The table below lists the calculated density and maximum atomic spin moment of 13 crystals that contain iron. All values were obtained with PBE in Quantum ESPRESSO.

```
crystal              density (g/cm³)  max. spin moment of an atom (μB)
InFe2BiO6 (R3)                   7.2                             3.575
MnFeNiPd (Pmmm)                  8.7                             3.492
FeO (rock salt)                  6.0                             3.461
CdFeO2 (Pmmm)                    6.9                             3.443
MnFeNi6 (Fm-3m)                  8.6                             3.217
Fe2Co3Au3 (Pmmm)                13.1                             3.024
ZnCrInFe (P4mm)                  7.8                             3.006
FeNi6Pt (P4/mmm)                10.7                             2.906
FeNiPtW (P4mm)                  15.0                             2.900
Sr2LaFeO6 (R-3)                  5.4                             2.351
TaFeGePbO6 (F-43m)               8.4                             2.004
Ga2Fe3Mo3C2 (P-4m2)              8.1                             1.771
FeSi2 (fluorite)                 4.8                             0.219
```

The density does not follow the maximum atomic spin moment in any evident way for this set of crystals. With PBE, calculated volumes are usually a little larger than measured volumes, which makes the densities slightly too low.